We calculate the density and mean nearest-neighbour distance of 18 crystals of space group P6_3/mmc with SevenNet-l3i5, running SevenNet, and collect the results in this table. We derive the mean atomic mass from the chemical formula, not from the calculations.

| crystal | mean atomic mass (u) | density (g/cm³) | mean nearest-neighbour distance (Å) |
|---|---|---|---|
| Ni2Ge | 63.34 | 8.886 | 2.393 |
| AlCuS2 | 38.66 | 3.387 | 2.220 |
| SrLiSn | 71.09 | 4.103 | 3.106 |
| Zn2AlInO5 | 39.17 | 5.491 | 1.973 |
| CoRu2 | 87.02 | 11.022 | 2.618 |
| CrCoGe | 61.19 | 8.199 | 2.429 |
| CoNiGe | 63.42 | 8.994 | 2.384 |
| CoNiSi | 48.57 | 7.431 | 2.324 |
| AlNi3 | 50.77 | 7.498 | 2.498 |
| Na3Sb | 47.68 | 2.647 | 3.144 |
| Pd | 106.42 | 11.403 | 2.795 |
| BaCuP | 77.28 | 5.400 | 2.743 |
| Ti2GaC | 44.37 | 5.349 | 2.296 |
| TaMn2 | 96.94 | 12.232 | 2.506 |
| YAlSe3 | 70.56 | 4.495 | 2.605 |
| Cd5Cu2 | 98.45 | 8.604 | 2.695 |
| InAg2 | 110.19 | 9.185 | 2.845 |
| BaSrMn2O6 | 43.08 | 5.525 | 2.119 |

Na3Sb has the largest mean nearest-neighbour distance in the table, at 3.144 Å, and Zn2AlInO5 has the smallest, at 1.973 Å. The data show a tendency for the mean atomic mass to follow the mean nearest-neighbour distance, so crystals with a larger mean nearest-neighbour distance mostly show a higher mean atomic mass.

Na3Sb breaks the pattern relative to TaMn2. Its mean nearest-neighbour distance is larger (3.144 Å against 2.506 Å), while its mean atomic mass is lower (47.68 u against 96.94 u). SrLiSn and Cd5Cu2 give another counterexample. Compared with Cd5Cu2, SrLiSn shows a larger mean nearest-neighbour distance (3.106 Å versus 2.695 Å) together with a lower mean atomic mass (71.09 u versus 98.45 u). Nearly equal mean nearest-neighbour distances (2.498 Å for AlNi3, 2.506 Å for TaMn2) go with clearly different mean atomic masses (50.77 u and 96.94 u).